# Net spin moments per atom of crystals that contain zinc from calculation

The following table gives calculated values of net spin moments per atom for 11 crystals that contain zinc. The calculations were carried out in the unnamed code at the PBEsol level. No calculation was needed for the mean atomic mass, which is obtained directly from the chemical formula.

```
crystal      structure  mean atomic mass (u)  net moment per atom (μB)
TiZnAu6         P4/mmm                   162                     0.000
ZnNiO2           P-4m2                    39                     0.000
MnZnSeS            R3m                    58                     0.000
Zn5CuO6           P3m1                    41                     0.034
ZnCuO2            P3m1                    40                     0.038
Zn3CuO4             Cm                    40                     0.116
Mg4ZnNi3O8       P-6m2                    29                     0.139
ZnCoPb2S4       P4/mmm                    83                     0.219
Sr2Mn2ZnSn3       I4mm                    88                     0.748
Mn2ZnS3           C2/m                    45                     1.486
GdZnTl        P6_3/mmc                   142                     2.451
```

The 5 crystals that contain oxygen have a mean net spin moment per atom of 0.065 μB, while the remaining crystals average 0.817 μB. No evident connection between the net spin moment per atom and the mean atomic mass can be read from the table.